# Volume per atom, lattice parameter c and minimum direct gap of crystals of space group Pmm2 that contain tellurium

We calculated the volume per atom, lattice parameter c and minimum direct gap of 7 crystals of space group Pmm2 that contain tellurium with PBEsol, using SIESTA 5.4.2. The results are listed below. The calculations do not tell us if every crystal here can be made. Some of them have not been made and exist only on paper.

| crystal | volume per atom (Å³) | c (Å) | minimum direct gap (eV) |
|---|---|---|---|
| Zn3CdTe4 | 30.10 | 6.22 | 1.067 |
| Zn4PTe2Br | 26.21 | 5.85 | 0.899 |
| Mg4PTe2Br | 30.89 | 6.10 | 1.311 |
| MgCdHg2Te4 | 34.46 | 6.47 | 0.403 |
| ZnBeHg2Te4 | 30.14 | 6.33 | 0.559 |
| ZnHg2PbTe4 | 36.26 | 6.51 | 0.999 |
| MgZnHg2Te4 | 33.40 | 6.40 | 0.472 |

Of all entries, ZnHg2PbTe4 has the largest lattice parameter c (6.51 Å) and Zn4PTe2Br the smallest lattice parameter c (5.85 Å). The lattice parameter c and the volume per atom tend to rise together: a larger lattice parameter c usually comes with a larger volume per atom.

Zn3CdTe4 and Mg4PTe2Br go against this tendency. Zn3CdTe4 has the larger lattice parameter c (6.22 Å against 6.10 Å), yet its volume per atom is smaller: 30.10 Å³ against 30.89 Å³. The 4 crystals that contain mercury have a mean lattice parameter c of 6.43 Å, the others a mean of 6.06 Å.